**Films with (100) faces: calculated surface energy and mean nearest-neighbour distance**

The table below lists the surface energy and mean nearest-neighbour distance of 8 films with (100) faces. All values were calculated with EAM in LAMMPS.

```
crystal       crystal structure    film  surface energy (J/m²)  mean nearest-neighbour distance (Å)
Co3Ag(100)               I4/mmm   7.4 Å                   1.59                               2.5576
Al2CuAg(100)               Imm2   7.3 Å                   1.28                               2.6753
Ni5Ag2(100)                C2/m  10.2 Å                   1.53                               2.4970
Ni4Pd(100)                 C2/m   7.2 Å                   1.81                               2.4639
Al2Ni(100)                 C2/m  19.3 Å                   1.26                               2.5410
FeNi6(100)                 C2/m   4.1 Å                   1.95                               2.4516
Al3Ag(100)                 C2/m   4.8 Å                   0.97                               2.7850
Al5Ag(100)                 C2/m  14.0 Å                   0.98                               2.8288
```

Of the crystals in the table, Al5Ag(100) had the largest mean nearest-neighbour distance, at 2.8288 Å, and FeNi6(100) the smallest, at 2.4516 Å. A tendency was apparent for the surface energy to be lower in crystals whose mean nearest-neighbour distance was larger. An exception to this tendency was Co3Ag(100): its mean nearest-neighbour distance was larger than that of Ni5Ag2(100) (2.5576 Å against 2.4970 Å), yet its surface energy was higher (1.59 J/m² against 1.53 J/m²).